**Calculated minimum direct gap, formation energy and electronic permittivity for crystals of four elements**

The table lists minimum direct gap, formation energy and electronic permittivity for 7 crystals of four elements, all calculated with PBEsol in VASP.

```
crystal	minimum direct gap (eV)	formation energy (eV/atom)	electronic relative permittivity
NaPTeSe (R3m)	0.98	-0.319	19.6
Mg2AlGa3O8 (R-3m)	3.48	-2.455	3.5
Sc2TaNbO8 (Immm)	2.29	-3.189	5.6
Ba2LuSbO6 (Fm-3m)	3.49	-2.845	4.4
YScSi2O7 (C2)	4.91	-3.309	3.5
ZnPbTeSe (R3m)	1.32	-0.315	9.2
ZrTiGe2O6 (Fm-3m)	1.67	-2.113	9.0
```

Of all entries, ZnPbTeSe shows the highest formation energy (-0.315 eV/atom) and YScSi2O7 the lowest (-3.309 eV/atom). Where the formation energy is higher, the minimum direct gap tends to be smaller. The trend fails for Mg2AlGa3O8 and Sc2TaNbO8. Although the formation energy of Mg2AlGa3O8 is higher (-2.455 eV/atom, against -3.189 eV/atom), its minimum direct gap is larger, at 3.48 eV against 2.29 eV.